Copper interstitials in crystals that contain silicon, calculated maximum shift of a host atom and defect formation energy

Calculations with PBEsol in GPAW 26.7.0 gave maximum shift of a host atom and defect formation energy for 10 copper interstitials in crystals that contain silicon, as tabulated below.

```
crystal    crystal structure                             defect  max. shift of a host atom (Å)  defect formation energy (eV)
Si3Sn                    R3m  Cu interstitial, cell of 29 atoms                           0.05                           1.1
Si14GeSn               P-42m  Cu interstitial, cell of 33 atoms                           0.07                           1.2
Si                   diamond  Cu interstitial, cell of 55 atoms                           0.07                           1.2
SiGe11                  P3m1  Cu interstitial, cell of 37 atoms                           0.06                           1.3
SiGe                    P3m1  Cu interstitial, cell of 33 atoms                           0.15                           1.5
Si3Ge2                  C2/m  Cu interstitial, cell of 31 atoms                           0.07                           1.5
Si2GeC                  P3m1  Cu interstitial, cell of 33 atoms                           0.67                           1.7
SiGe4SnN8                 Pm  Cu interstitial, cell of 29 atoms                           0.65                           2.2
Si5PbC6                 P3m1  Cu interstitial, cell of 37 atoms                           0.24                           4.4
SiC                   P6_3mc  Cu interstitial, cell of 33 atoms                           0.11                           5.9
```

Values of defect formation energy range from 1.1 eV for the Cu interstitial in Si3Sn to 5.9 eV for the Cu interstitial in SiC. Defect formation energy generally follows maximum shift of a host atom: crystals whose maximum shift of a host atom is larger mostly have a higher defect formation energy. The Cu interstitial in Si2GeC and the Cu interstitial in SiC run against this tendency. The Cu interstitial in Si2GeC has the larger maximum shift of a host atom, 0.67 Å against 0.11 Å, yet its defect formation energy is lower: 1.7 eV against 5.9 eV.

Defect energies are given for neutral defects, with atoms exchanged with the pure elements.